### Crystals of three elements: effective electron mass, band gap and effective hole mass

For 7 crystals of three elements, the table gives the effective electron mass, band gap and effective hole mass. These are calculated values, obtained with PBE in VASP. We did not relax the structures with the same method: that step had already been done with LDA. We include the mean atomic mass for reference. It comes from the chemical formula, not from the calculations.

\begin{tabular}{lrrrr}
\hline
crystal & electron mass (mₑ) & mean atomic mass (u) & band gap (eV) & hole mass (mₑ) \\
\hline
Si9Ge3N16 (P1) & 0.53 & 24.8 & 4.180 & 1.47 \\
Si3Ge3N8 (Imm2) & 0.37 & 29.6 & 2.338 & 0.76 \\
Zr3Si5C8 (P-4) & 0.46 & 31.9 & 0.381 & 0.72 \\
AlInO3 (R3c) & 0.30 & 38.0 & 2.729 & 2.79 \\
InAsO4 (Cmcm) & 0.29 & 42.3 & 1.883 & 1.64 \\
Ga2AsP (P3m1) & 0.18 & 61.3 & 0.774 & 0.20 \\
W2Pb3O9 (R-3c) & 1.71 & 80.9 & 2.711 & 0.85 \\
\hline
\end{tabular}

The band gap ranges from 0.381 eV for Zr3Si5C8 up to 4.180 eV for Si9Ge3N16. On the whole, the band gap is larger where the effective hole mass is larger, although this is a tendency and not a strict rule. InAsO4 and W2Pb3O9 go against the tendency. Although the effective hole mass of InAsO4 is larger (1.64 mₑ versus 0.85 mₑ), its band gap is smaller than that of W2Pb3O9 (1.883 eV versus 2.711 eV).